**The entropy at 298 K, elastic constant C33 and Poisson's ratio of crystals that contain phosphorus**

The table below lists the entropy at 298 K, elastic constant C33 and Poisson's ratio of 9 crystals that contain phosphorus. All values were calculated with PET-OMAD-S in UPET 0.3.1.

| crystal | structure | entropy at 298 K (J/(K·mol of atoms)) | C33 (GPa) | Poisson's ratio |
|---|---|---|---|---|
| BP | wurtzite | 10.77 | 412.00 | 0.17 |
| GaBP2 | R3m | 18.87 | 254.40 | 0.25 |
| AlBP2 | P-4m2 | 16.63 | 216.80 | 0.27 |
| Al2BAsP2 | I-4m2 | 20.60 | 173.02 | 0.28 |
| BeSnP2 | I-42d | 23.50 | 119.23 | 0.26 |
| Al3Sb2P | P3m1 | 30.10 | 116.91 | 0.29 |
| AlIn2AsP2 | I-4m2 | 31.16 | 92.29 | 0.30 |
| In3SbP2 | I-4m2 | 36.78 | 75.29 | 0.31 |
| K4HgP2 | R-3m | 44.12 | 41.42 | 0.30 |

The highest elastic constant C33 in the table belongs to BP (412.00 GPa), and the lowest to K4HgP2 (41.42 GPa). Across most of the table, the crystals with a higher entropy at 298 K are the ones with a lower elastic constant C33. This does not hold for GaBP2 and AlBP2. Although GaBP2 has the higher entropy at 298 K of the two (18.87 J/(K·mol of atoms) against 16.63 J/(K·mol of atoms)), its elastic constant C33 is higher, at 254.40 GPa against 216.80 GPa. If only the 4 crystals that contain boron are considered, the mean elastic constant C33 is 264.06 GPa. The remaining crystals give a mean of 89.03 GPa.